**Point defects in crystals that contain tin: computed outward shift of the neighbours and maximum shift of a host atom**

Below you will find outward shift of the neighbours and maximum shift of a host atom of 17 point defects in crystals that contain tin. The numbers come from GFN1-xTB calculations run in tblite.

| crystal | crystal structure | defect | mean outward shift of neighbours (Å) | max. shift of a host atom (Å) |
|---|---|---|---|---|
| SiGe7Sn4 | P3m1 | Ge-on-Sn antisite (site 1 of 4), cell of 36 atoms | -0.161 | 0.2 |
| Si4GeSn3 | P2 | Si vacancy (site 2 of 3), cell of 31 atoms | -0.471 | 0.9 |
| Si3Ge4Sn | P-43m | Sn vacancy, cell of 31 atoms | -0.221 | 0.2 |
| Si3Ge2Sn | P3m1 | Sn vacancy, cell of 23 atoms | -0.277 | 0.5 |
| Si3Sn | R3m | Si-on-Sn antisite, cell of 28 atoms | -0.205 | 0.2 |
| Si5Sn3 | P3m1 | Sn vacancy (next to 4 Sn), cell of 31 atoms | -0.611 | 0.7 |
| Ge2Sn | P-3m1 | Sn-on-Ge antisite (next to 4 Ge), cell of 24 atoms | 0.128 | 0.2 |
| SiGe3Sn4 | Pm | Ge vacancy (site 3 of 3), cell of 31 atoms | -0.709 | 0.7 |
| SiGeSn2 | P-4m2 | Si vacancy, cell of 31 atoms | -0.692 | 0.7 |
| Si5GeSn2 | Amm2 | Si-on-Ge antisite, cell of 32 atoms | -0.054 | 0.1 |
| GeSn | Pmma | Sn-on-Ge antisite, cell of 32 atoms | 0.158 | 0.2 |
| Si2Ge9Sn | P3m1 | Sn-on-Si antisite (site 1 of 2), cell of 36 atoms | 0.178 | 0.2 |
| Si5Ge7Sn2 | Imm2 | Sn vacancy, cell of 27 atoms | -0.350 | 0.4 |
| SiGeSn | P3m1 | Si-on-Sn antisite (next to 1 Ge and 3 Si), cell of 36 atoms | -0.203 | 0.2 |
| Si3Sn2 | R3m | Si vacancy (site 1 of 6), cell of 29 atoms | -0.435 | 1.6 |
| Si2GeSn | R3m | Sn-on-Ge antisite, cell of 52 atoms | 0.160 | 0.2 |
| Ge3Sn | P-4m2 | Sn-on-Ge antisite (next to 4 Ge), cell of 32 atoms | 0.156 | 0.2 |

Sorting by maximum shift of a host atom mostly sorts by outward shift of the neighbours in reverse: crystals with a larger maximum shift of a host atom generally show a smaller outward shift of the neighbours. The trend breaks for the Sn-on-Si antisite in Si2Ge9Sn and the Si-on-Ge antisite in Si5GeSn2. With 0.2 Å against 0.1 Å, the maximum shift of a host atom of the Sn-on-Si antisite in Si2Ge9Sn is larger, while its outward shift of the neighbours of 0.178 Å is larger than the -0.054 Å of the Si-on-Ge antisite in Si5GeSn2. The Si vacancy in Si3Sn2 and the Ge vacancy in SiGe3Sn4 do not follow the trend either. The maximum shift of a host atom of the Si vacancy in Si3Sn2 is larger (1.6 Å versus 0.7 Å), while its outward shift of the neighbours is larger (-0.435 Å versus -0.709 Å for the Ge vacancy in SiGe3Sn4). If we split the table, the 14 crystals that contain silicon come to -0.289 Å on average for outward shift of the neighbours, and the remaining ones to 0.147 Å.